**Notes on maximum zone-centre phonon frequency without LO shift and volume per atom of crystals of three elements**

Below are the maximum zone-centre phonon frequency without LO shift and volume per atom for 17 crystals of three elements. All values are my own calculations, done with PBEsol in SIESTA.

```
crystal   structure  max. phonon at Γ, no LO shift (cm⁻¹)  volume per atom (Å³)
KMg2Ga        F-43m                                195.36                25.652
MnCdSe2         R3m                                223.61                26.560
Mg3ZnSe4      Pm-3m                                251.11                20.161
AlCu2Ag     Heusler                                263.66                13.660
Cd2HgS3       I-4m2                                291.70                25.158
GaAlSb2        P3m1                                319.75                29.328
CaCuSi        P-62m                                350.30                17.811
Li2InCd     Heusler                                360.02                17.783
LiInO        P4/mmm                                377.67                13.403
VGe2B          P3m1                                485.18                14.953
Li6BiP        P-6m2                                491.93                17.798
YSc2N3         Immm                                548.82                12.289
TaGe2B         P3m1                                558.83                16.827
InAlN2       P4/mmm                                630.40                10.873
MgSiO3          R-3                                783.30                 8.954
TiGeO3         P4mm                                804.82                12.287
WMoO6          P4mm                               1015.17                13.970
```

On the whole, the maximum zone-centre phonon frequency without LO shift is lower where the volume per atom is larger. An exception is Li6BiP: its volume per atom is larger than that of AlCu2Ag (17.798 Å³ against 13.660 Å³), yet its maximum zone-centre phonon frequency without LO shift is higher (491.93 cm⁻¹ against 263.66 cm⁻¹). Mean maximum zone-centre phonon frequency without LO shift: 745.24 cm⁻¹ for the 4 crystals that contain oxygen, 382.36 cm⁻¹ for the others. The maximum zone-centre phonon frequency without LO shift ranges from 195.36 cm⁻¹ for KMg2Ga to 1015.17 cm⁻¹ for WMoO6.